Below you find the formation energy, mean nearest-neighbour distance, effective electron mass and minimum direct gap for 13 crystals that contain aluminium. The numbers are calculated values. We used rev-vdW-DF2 in VASP.

```json
[
  {"crystal": "AlIn7Se8", "structure": "Cm", "formation energy (eV/atom)": -0.51, "mean nearest-neighbour distance (Å)": 2.6256, "electron mass (mₑ)": 0.077, "minimum direct gap (eV)": 0.380},
  {"crystal": "Al2PCl", "structure": "P3m1", "formation energy (eV/atom)": -0.36, "mean nearest-neighbour distance (Å)": 2.4941, "electron mass (mₑ)": 0.364, "minimum direct gap (eV)": 0.910},
  {"crystal": "Al3PSeS2", "structure": "Cm", "formation energy (eV/atom)": -0.67, "mean nearest-neighbour distance (Å)": 2.3179, "electron mass (mₑ)": 0.344, "minimum direct gap (eV)": 1.620},
  {"crystal": "AlB7As8", "structure": "Pmm2", "formation energy (eV/atom)": 0.51, "mean nearest-neighbour distance (Å)": 1.9917, "electron mass (mₑ)": 0.317, "minimum direct gap (eV)": 0.502},
  {"crystal": "AlB3PN3", "structure": "P-6m2", "formation energy (eV/atom)": 1.37, "mean nearest-neighbour distance (Å)": 1.7874, "electron mass (mₑ)": 0.319, "minimum direct gap (eV)": 0.387},
  {"crystal": "AlGa2BN4", "structure": "P3m1", "formation energy (eV/atom)": -0.56, "mean nearest-neighbour distance (Å)": 1.7800, "electron mass (mₑ)": 0.293, "minimum direct gap (eV)": 2.520},
  {"crystal": "AlB3P2N2", "structure": "Cm", "formation energy (eV/atom)": -0.52, "mean nearest-neighbour distance (Å)": 1.7499, "electron mass (mₑ)": 0.464, "minimum direct gap (eV)": 0.858},
  {"crystal": "AlGa2BN4", "structure": "P-42m", "formation energy (eV/atom)": -0.83, "mean nearest-neighbour distance (Å)": 1.7493, "electron mass (mₑ)": 0.286, "minimum direct gap (eV)": 2.860},
  {"crystal": "AlGaB2N4", "structure": "Pmm2", "formation energy (eV/atom)": -0.29, "mean nearest-neighbour distance (Å)": 1.6846, "electron mass (mₑ)": 0.520, "minimum direct gap (eV)": 2.778},
  {"crystal": "Al2B4P3N3", "structure": "Amm2", "formation energy (eV/atom)": -0.34, "mean nearest-neighbour distance (Å)": 1.6662, "electron mass (mₑ)": 0.636, "minimum direct gap (eV)": 1.311},
  {"crystal": "Al3GaB2N6", "structure": "Cm", "formation energy (eV/atom)": -0.92, "mean nearest-neighbour distance (Å)": 1.6493, "electron mass (mₑ)": 0.418, "minimum direct gap (eV)": 1.989},
  {"crystal": "AlB4P2N3", "structure": "Cm", "formation energy (eV/atom)": -0.53, "mean nearest-neighbour distance (Å)": 1.5756, "electron mass (mₑ)": 0.559, "minimum direct gap (eV)": 1.549},
  {"crystal": "AlBN2", "structure": "Aem2", "formation energy (eV/atom)": -1.10, "mean nearest-neighbour distance (Å)": 1.5527, "electron mass (mₑ)": 0.543, "minimum direct gap (eV)": 3.299}
]
```

AlB3PN3 has the highest formation energy in the table, at 1.37 eV/atom. AlBN2 has the lowest formation energy, at -1.10 eV/atom. In most cases a larger minimum direct gap goes with a lower formation energy. The tendency does not always hold. For AlGaB2N4 the minimum direct gap is 2.778 eV, for AlB3P2N2 it is 0.858 eV. The formation energy of AlGaB2N4 is -0.29 eV/atom, which is higher than the -0.52 eV/atom of AlB3P2N2.